# Calculated values of density and volume per atom across crystals of four elements

Using SevenNet-0+D3(BJ) as implemented in SevenNet, we computed the density and volume per atom of 10 crystals of four elements. The table below summarizes these values. No calculation is needed for the mean atomic mass, which follows from the formula of each crystal.

```
crystal     structure  density (g/cm³)  mean atomic mass (u)  volume per atom (Å³)
LaGdPt2Bi2      P-4m2            11.71                   184                26.088
PrBiTe2Cl2       P4mm             6.67                   113                28.033
Hg3PClO4        P2_13             8.24                    81                16.404
MgZnIr4O8       F-43m            10.14                    70                11.541
ZrTi2Pb3O9       Pmm2             7.72                    64                13.664
CaHf2SnO6        Amm2             7.26                    61                13.990
Sr2HfTiO6       Fm-3m             6.38                    50                12.956
ZrHfSi2O8        C222             5.40                    38                11.628
BaTiAl2O6         R32             5.16                    34                10.785
ScAl2GaO6          R3             4.60                    26                 9.560
```

Of all the entries, LaGdPt2Bi2 reaches the highest density, 11.71 g/cm³, whereas ScAl2GaO6 shows the lowest, 4.60 g/cm³. In general, the mean atomic mass is higher where the density is higher, although the trend is not strict. An exception is MgZnIr4O8: its density is higher than that of PrBiTe2Cl2 (10.14 g/cm³ against 6.67 g/cm³), yet its mean atomic mass is lower (70 u against 113 u). That PrBiTe2Cl2 is less dense than MgZnIr4O8 despite its heavier atoms is explained by the room they occupy, 28.033 Å³ per atom against 11.541 Å³.